The following table reports the Poisson's ratio, Young's modulus and maximum zone-centre phonon frequency without LO shift of 9 crystals that contain aluminium. All values were computed at the PBE level with the unnamed plane-wave code.

```
crystal    structure  Poisson's ratio  Young's modulus (GPa)  max. phonon at Γ, no LO shift (cm⁻¹)
AlCuAg          I4mm             0.37                     85                                   242
AlInBiAs          Pm             0.28                     56                                   303
LaAl3Pt         I4mm             0.29                    114                                   327
BaAl4Si3      P4/mmm             0.35                     41                                   359
TiAl6Mo         C2/m             0.19                    230                                   362
ScAlIn2N4      P-42m             0.32                    153                                   630
ScAlGa4N6         Cm             0.28                    216                                   659
YSc4AlN6        C2/m             0.21                    326                                   673
YAlO3           Imma             0.27                    250                                   734
```

For most of the crystals, a higher maximum zone-centre phonon frequency without LO shift goes together with a higher Young's modulus. Not all crystals follow this pattern. The maximum zone-centre phonon frequency without LO shift is higher for BaAl4Si3 (359 cm⁻¹) than for AlCuAg (242 cm⁻¹), whereas the Young's modulus of BaAl4Si3 (41 GPa) is lower than that of AlCuAg (85 GPa). Among the crystals considered, YAlO3 has the highest maximum zone-centre phonon frequency without LO shift (734 cm⁻¹) and AlCuAg the lowest (242 cm⁻¹). For BaAl4Si3 and TiAl6Mo, the maximum zone-centre phonon frequency without LO shift is almost equal (359 cm⁻¹ and 362 cm⁻¹), but the Young's modulus is 41 GPa and 230 GPa, respectively. Averaged over the 3 crystals that contain scandium, the maximum zone-centre phonon frequency without LO shift is 654 cm⁻¹, and over the others 388 cm⁻¹.